## Table of formation energy, elastic constant C12 and maximum zone-centre phonon frequency without LO shift for crystals that contain zinc

Here I collect 8 crystals that contain zinc and give their formation energy, elastic constant C12 and maximum zone-centre phonon frequency without LO shift, each calculated with PET-OMat-S using UPET.

| crystal | formation energy (eV/atom) | C12 (GPa) | max. phonon at Γ, no LO shift (cm⁻¹) |
|---|---|---|---|
| Zn2AlPt3 (P4/mmm) | -0.7250 | 92.15 | 336 |
| Mn3ZnAl5Cu3 (P4mm) | -0.2350 | 64.27 | 321 |
| ZnCN2 (R-3m) | -0.0822 | 54.17 | 2055 |
| SrZnTeSe (R3m) | -0.9884 | 416.65 | 153 |
| ZnNiGe2 (P-3m1) | -0.1168 | 82.36 | 262 |
| MgZn2Au (Heusler) | -0.2306 | 91.24 | 232 |
| Zn3Cu3P4 (P-43m) | 0.0329 | 75.18 | 327 |
| Zn2AuRe (P4/mmm) | 0.1016 | 138.61 | 201 |

Crystals with a higher elastic constant C12 mostly have a lower maximum zone-centre phonon frequency without LO shift. The tendency does not hold for Zn2AlPt3 and Mn3ZnAl5Cu3. The elastic constant C12 of Zn2AlPt3 is 92.15 GPa and that of Mn3ZnAl5Cu3 is 64.27 GPa, but the maximum zone-centre phonon frequency without LO shift of Zn2AlPt3, 336 cm⁻¹, is higher than the 321 cm⁻¹ of Mn3ZnAl5Cu3.